Calculated maximum shift of a host atom, outward shift of the neighbours and defect formation energy of point defects in crystals that contain bismuth

Listed here are maximum shift of a host atom, outward shift of the neighbours and defect formation energy for 9 point defects in crystals that contain bismuth. They were obtained from calculations with UPET at the PET-MAD-S 1.6+D3(BJ) level.

```
crystal      crystal structure                                                                                defect  max. shift of a host atom (Å)  mean outward shift of neighbours (Å)  defect formation energy (eV)
BiSb3Te5Se                 R3m                                     Se-on-Te antisite (site 2 of 5), cell of 30 atoms                          0.068                                 -0.07                         -0.11
BiSbTe3                     Cm                                            Bi vacancy (site 1 of 3), cell of 29 atoms                          0.663                                  0.03                          1.82
BiSb3Te4Se2                 Pm                                     Bi-on-Sb antisite (site 1 of 3), cell of 30 atoms                          0.116                                  0.05                         -0.38
Bi4Se3                    R-3m  Se vacancy (3-fold site), +0.8% biaxial strain in the (0001) plane, cell of 27 atoms                          0.166                                 -0.17                          1.14
BiSbTe2Se                  R3m                                           Te vacancy (next to 3 Bi), cell of 34 atoms                          0.278                                 -0.25                          1.77
Bi3SbTe6                     –                                     Te vacancy (site 4 of 6), sheet, cell of 19 atoms                          0.338                                 -0.16                          2.09
Bi2Sb2Te5S                  Cm                                            Sb vacancy (site 1 of 2), cell of 29 atoms                          0.205                                  0.05                          2.01
BiSbTe2S                   R3m                                                    Sb-on-S antisite, cell of 35 atoms                          0.141                                  0.06                          1.53
Bi2Se3                    Pnma                                     Bi-on-Se antisite (site 2 of 3), cell of 40 atoms                          0.168                                  0.06                          1.07
```

There is a tendency for the maximum shift of a host atom to be larger in crystals whose defect formation energy is higher, with some exceptions. The Sb-on-S antisite in BiSbTe2S and the Bi-on-Se antisite in Bi2Se3 do not follow this tendency. The Sb-on-S antisite in BiSbTe2S has the higher defect formation energy (1.53 eV against 1.07 eV), but its maximum shift of a host atom (0.141 Å) is smaller than that of the Bi-on-Se antisite in Bi2Se3 (0.168 Å). Only neutral defects are considered. Atoms are exchanged with the pure elements.